Calculated formation energies of crystals that contain hafnium

We begin with a table of 14 crystals that contain hafnium and their formation energies. The values come from calculations with OFR2, carried out in VASP 6.6.1. Unlike the other columns, the mean atomic mass does not come from the calculations but from the formula of each crystal.

\begin{tabular}{lrrr}
\hline
crystal & structure & mean atomic mass (u) & formation energy (eV/atom) \\
\hline
Ba2HfTiO6 & Fm-3m & 59.7 & -3.413 \\
HfGeO4 & I4\_1/amd & 52.5 & -2.690 \\
ZrHfNb2N4 & P3m1 & 63.9 & -1.645 \\
HfTi2MoN4 & Pmm2 & 53.3 & -1.566 \\
Hf2TiTaN2 & Amm2 & 102.3 & -1.322 \\
Hf2InN & P6\_3/mmc & 121.5 & -1.187 \\
ZrHf2N & Cmmm & 115.6 & -1.079 \\
Hf2NbN & Cmmm & 116.0 & -0.899 \\
Hf2TaN & Cmmm & 138.0 & -0.884 \\
HfTe & WC type & 153.0 & -0.759 \\
Hf2TlC & P6\_3/mmc & 143.3 & -0.752 \\
Hf2Al3Ir & R-3m & 105.0 & -0.737 \\
HfNbSi & Ima2 & 99.8 & -0.679 \\
HfTe & NiAs type & 153.0 & -0.660 \\
\hline
\end{tabular}

If we compare the mean atomic mass with the formation energy, we see a general tendency for a higher mean atomic mass to come with a higher formation energy. We should not read too much into this tendency. For Hf2InN the mean atomic mass is 121.5 u and for HfNbSi it is 99.8 u, so Hf2InN has the higher mean atomic mass. Its formation energy, however, is lower, at −1.187 eV/atom against −0.679 eV/atom. Likewise, Hf2TaN has a higher mean atomic mass than Hf2Al3Ir (138.0 u and 105.0 u), and still its formation energy is lower, at −0.884 eV/atom for Hf2TaN and −0.737 eV/atom for Hf2Al3Ir.